Listed here are 6 films that contain silicon with their electron affinity, minimum direct gap and ionisation energy. All values were calculated with optB88-vdW in CP2K 2026.2. Before these calculations, all structures had been relaxed with PBE.

```
crystal          crystal structure             film  electron affinity (eV)  minimum direct gap (eV)  ionisation energy (eV)
SiC(10-10)                wurtzite  5.4 Å, H-capped                   1.460                    3.717                    5.18
SiGeO4(001)                   P2_1           14.3 Å                   5.688                    2.596                    8.27
Si3N4(0001)                 P6_3/m            5.9 Å                   4.146                    2.243                    6.39
ZnAg2SiSe4(100)                I-4            6.0 Å                   4.129                    1.760                    5.67
SiGe3(11-20)                  P3m1  8.0 Å, H-capped                   3.528                    1.623                    4.97
TiSiC2(11-20)               P6_3mc            8.0 Å                   3.680                    0.960                    4.60
```

For minimum direct gap, the extremes are SiC(10-10) with 3.717 eV and TiSiC2(11-20) with 0.960 eV. In general, a larger minimum direct gap goes with a higher ionisation energy in this table, though not in every case. One case against the tendency: SiC(10-10), with a larger minimum direct gap than Si3N4(0001) (3.717 eV against 2.243 eV), has an ionisation energy of 5.18 eV, which is lower than the 6.39 eV of Si3N4(0001).